Volume per atom and formation energy for a set of crystals of two elements

Calculations with BEEF-vdW in VASP 6.6.1 have given us the volume per atom and formation energy of 9 crystals of two elements, which are set out in the table below.

| crystal | structure | volume per atom (Å³) | formation energy (eV/atom) |
|---|---|---|---|
| Si3As4 | P6_3/m | 25.8 | 0.24 |
| Si3P4 | P6_3/m | 21.7 | 0.10 |
| Al2Cu | antifluorite | 16.2 | -0.14 |
| TiAl3 | Cu3Au type | 15.7 | -0.39 |
| Ti3Ru4 | I4/mmm | 14.9 | -0.27 |
| AlCu3 | Cu3Au type | 12.8 | -0.17 |
| Ti2N | CdI2 type | 12.5 | -1.22 |
| AlFe | CsCl type | 11.9 | -0.33 |
| MoN | P6_3mc | 10.2 | -0.34 |

Of all the entries, Si3As4 shows the largest volume per atom, namely 25.8 Å³, and MoN the smallest, namely 10.2 Å³. Looking across the table, the volume per atom and the formation energy mostly move together, so that a larger volume per atom usually comes with a higher formation energy. The comparison between TiAl3 and AlCu3 runs the other way. Although the volume per atom of TiAl3 is larger, at 15.7 Å³ against 12.8 Å³, its formation energy is lower, at -0.39 eV/atom against -0.17 eV/atom.